## Density and mean nearest-neighbour distance of crystals that contain oxygen

The rows hold 16 crystals that contain oxygen. Their density and mean nearest-neighbour distance are calculated values, obtained with SevenNet-l3i5 in SevenNet. Mean atomic masses follow from the formulas. They are not results of the calculations.

```
crystal      structure  density (g/cm³)  mean atomic mass (u)  mean nearest-neighbour distance (Å)
ZrHfO4          I4_1md             8.02                 55.62                               2.0726
ZnCd3O4          Pm-3m             7.46                 58.33                               2.3505
SiPb6O8         P6_3mc             7.42                 93.29                               2.0278
LuGa2InO6           R3             7.20                 52.52                               2.0285
SnO2          P4_2/nmc             7.01                 50.24                               2.0532
CuAgO2            C2/m             6.60                 50.85                               1.9550
Mg2ZnCd3O6        P2/m             6.13                 45.60                               2.1208
Ba2NbAlO6       P4/mmm             6.08                 49.05                               2.1649
CdTiO3            Imma             6.05                 41.65                               2.0296
ZrHfZn2O6       P4/mmm             5.89                 49.65                               2.1615
Sr2TiSnO6       P4/mbm             5.61                 43.78                               2.1288
SiGe3O8             Cc             5.59                 31.16                               1.8440
Sr2Cu2SeOF2       P4mm             5.52                 54.41                               2.3971
LiMnPO4            I-4             2.84                 22.41                               1.7020
RbNaO6            I222             2.51                 25.56                               1.7128
K6SO5             P31m             2.31                 28.89                               2.1698
```

- Crystals with a higher density tend to have a higher mean atomic mass.
- Mg2ZnCd3O6 and Sr2Cu2SeOF2 go against this. Mg2ZnCd3O6 has the higher density (6.13 g/cm³ against 5.52 g/cm³) but the lower mean atomic mass (45.60 u against 54.41 u).
- The density of Sr2Cu2SeOF2 is below that of Mg2ZnCd3O6, though Sr2Cu2SeOF2 has the heavier atoms. Each atom of Sr2Cu2SeOF2 takes 16.36 Å³, against 12.36 Å³. Since density is mean atomic mass divided by volume per atom, that is the whole reason.
- The highest density belongs to ZrHfO4 (8.02 g/cm³), and the lowest density to K6SO5 (2.31 g/cm³).